**Computed gap between filled and empty levels and maximum atomic spin moment for point defects in crystals that contain vanadium**

Each of the 10 point defects in crystals that contain vanadium below appears with its gap between filled and empty levels and maximum atomic spin moment. The values come from calculations with PBEsol in VASP 6.6.1.

```
crystal   crystal structure                                      defect  gap between filled and empty levels (eV)  max. spin moment of an atom (μB)
NaV3O8               P2_1/m                                    8.33% Hf                                     0.000                              0.37
V3Al3N8                  R3                                     12.5% C                                     0.000                              0.29
RbVBr3             P6_3/mmc                Rb vacancy, cell of 29 atoms                                     0.000                              2.47
Li3VO4               Pmn2_1  Li vacancy (site 1 of 2), cell of 31 atoms                                     0.000                              0.15
V2ZnO6                   C2                Zn vacancy, cell of 35 atoms                                     0.000                              0.19
ZrVF6                 Fm-3m                  Ta-doped, cell of 32 atoms                                     0.097                              2.53
K2V2MnO7            P-42_1m                 K vacancy, cell of 23 atoms                                     0.138                              4.11
Ca2VO3                 C2/m                  Cr-doped, cell of 48 atoms                                     0.203                              3.43
Y2VGaO7                  Cm                 Y vacancy, cell of 32 atoms                                     0.211                              0.56
LiVF3                   R3c                                      25% Ti                                     0.219                              2.71
```

Crystals with a larger maximum atomic spin moment tend to have a larger gap between filled and empty levels as well. Ta-doped ZrVF6 and the Y vacancy in Y2VGaO7 run against this trend: Ta-doped ZrVF6 has the larger maximum atomic spin moment (2.53 μB against 0.56 μB), yet its gap between filled and empty levels is smaller, 0.097 eV against 0.211 eV.